Comparing densities of states near the Fermi level across crystals that contain selenium

Below are 10 crystals that contain selenium. Their densities of states near the Fermi level come from calculations with PBE in Elk. The mean atomic mass follows from the formula alone. It is not a result of the calculations.

| crystal | mean atomic mass (u) | DOS within 0.2 eV of the Fermi level (states/eV per atom) |
|---|---|---|
| InSe (rock salt) | 96.90 | 0.52 |
| CoPd3Te2Se2 (P3m1) | 98.92 | 0.73 |
| Zn2SeS (R-3m) | 60.45 | 0.21 |
| FeSe (rock salt) | 67.41 | 1.90 |
| WSe3 (ReO3 type) | 105.19 | 0.72 |
| ZnNiSe2 (R-3m) | 70.50 | 0.63 |
| InCuSe2 (R3m) | 84.08 | 0.15 |
| GaInSe2 (P4/mmm) | 85.62 | 0.42 |
| Ni3Se4 (C2/m) | 70.28 | 0.58 |
| ZnPtSe2 (P-3m1) | 104.60 | 0.52 |

The mean atomic mass does not tell us much about the density of states near the Fermi level in this table. There is no clear pattern. In the table, the density of states near the Fermi level ranges from 0.15 states/eV per atom for InCuSe2 to 1.90 states/eV per atom for FeSe. So FeSe has the highest density of states near the Fermi level and InCuSe2 the lowest density of states near the Fermi level.